Below are the density, volume per atom and formation energy of 16 crystals of space group C2/m that contain selenium. They come from PET-OMat-S+D3(BJ) calculations in UPET. Mean atomic masses are taken from the formula alone.

```
crystal       density (g/cm³)  mean atomic mass (u)  volume per atom (Å³)  formation energy (eV/atom)
SbSeS                    5.33                  77.6                  24.2                       -0.27
GaInSe2                  5.65                  85.6                  25.2                       -0.48
GeSn2Se6                 5.96                  87.1                  24.3                       -0.30
MoSeS                    6.15                  69.0                  18.6                       -0.85
Sb2TeSe2                 6.23                 105.8                  28.2                       -0.24
Sb4Te5Se                 6.49                 120.4                  30.8                       -0.16
Sb2Te2Se                 6.55                 115.5                  29.3                       -0.12
Bi2Sb4Te6Se3             6.88                 127.2                  30.7                       -0.23
InBiSe3                  7.01                 112.1                  26.6                       -0.45
ZrHf3Se8                 7.17                 104.9                  24.3                       -1.34
BiSbTe2Se                7.18                 133.0                  30.8                       -0.25
BiSeS                    7.18                 106.7                  24.7                       -0.36
Bi4Se5S                  7.54                 126.3                  27.8                       -0.41
Bi4TeSe5                 7.71                 135.8                  29.3                       -0.34
Bi2TeSe2                 7.76                 140.7                  30.1                       -0.35
WMoSe4                   8.29                  99.3                  19.9                       -0.62
```

A trend links the two properties. When the formation energy is higher, the volume per atom is usually larger as well. Compare SbSeS with InBiSe3. The formation energy of SbSeS is higher, at -0.27 eV/atom against -0.45 eV/atom. But its volume per atom is smaller, at 24.2 Å³ against 26.6 Å³.

The highest formation energy in the table belongs to Sb2Te2Se (-0.12 eV/atom). The lowest formation energy belongs to ZrHf3Se8 (-1.34 eV/atom). The mean formation energy is -0.21 eV/atom among the 6 crystals that contain antimony and -0.55 eV/atom among the remaining ones.